The table lists density, mean nearest-neighbour distance and net spin moment per atom for 8 crystals of space group R-3m. All values were calculated with PBEsol in GPAW.

| crystal | density (g/cm³) | mean nearest-neighbour distance (Å) | net moment per atom (μB) |
|---|---|---|---|
| NiAu | 15.00 | 2.6540 | 0.22 |
| FeAu | 14.19 | 2.7335 | 1.44 |
| Co3PtSnS2 | 9.09 | 2.2734 | 0.38 |
| MnIn2FeCu4 | 8.84 | 2.6126 | 0.82 |
| FeRuBi2O6 | 8.82 | 2.0573 | 0.60 |
| MnCo3 | 8.74 | 2.4241 | 1.94 |
| MgNiO2 | 5.24 | 2.0892 | 0.50 |
| Cs4MnNi3F12 | 5.17 | 2.2260 | 0.55 |

FeAu has the largest mean nearest-neighbour distance in the table, at 2.7335 Å. FeRuBi2O6 has the smallest, at 2.0573 Å. On the whole, the mean nearest-neighbour distance follows the density upward.

The tendency does not hold for FeRuBi2O6 and Cs4MnNi3F12. FeRuBi2O6 has a higher density (8.82 g/cm³ vs. 5.17 g/cm³). Its mean nearest-neighbour distance is nonetheless smaller (2.0573 Å vs. 2.2260 Å). With a density of 8.84 g/cm³, MnIn2FeCu4 nearly matches FeRuBi2O6 at 8.82 g/cm³. The mean nearest-neighbour distance is 2.6126 Å for MnIn2FeCu4 but 2.0573 Å for FeRuBi2O6.